**Crystals of three elements compared by volume per atom, band gap, density and formation energy**

For 10 crystals of three elements, the volume per atom, band gap, density and formation energy were computed at the optB88-vdW level with CP2K 2026.2. The table gives the results.

```
crystal             volume per atom (Å³)  band gap (eV)  density (g/cm³)  formation energy (eV/atom)
Ba3SrBi2 (Immm)                    45.25            0.0             5.61                     -0.8636
SrCa2As2 (P-3m1)                   30.50            1.5             3.46                     -1.2619
TiSeS (I2_12_12_1)                 26.54            1.0             3.31                     -1.0883
Cd3TeS2 (C2/m)                     23.94            0.0             6.11                     -0.5733
PdTeSe (P3m1)                      23.53            0.0             7.36                     -0.2597
MoSeS (R3m)                        19.88            0.8             5.76                     -0.8476
TaNbS4 (P-3m1)                     19.71            0.0             5.64                     -1.3221
Ga2B3As5 (R3m)                     17.91            0.3             5.07                      0.0765
B2AsN (P-6m2)                      13.61            0.5             3.37                      0.6064
Zr3HfC4 (Cmmm)                     12.85            0.0             8.08                     -1.0718
```

- In most pairs of crystals, the one with the larger band gap has the lower density.
- Compare MoSeS and Ba3SrBi2: the band gap is 0.8 eV for MoSeS and 0.0 eV for Ba3SrBi2, while the density is 5.76 g/cm³ and 5.61 g/cm³. Against the tendency, the density of MoSeS is higher.
- Averaged over the 3 crystals that contain arsenic, the band gap is 0.8 eV. The remaining crystals average 0.3 eV.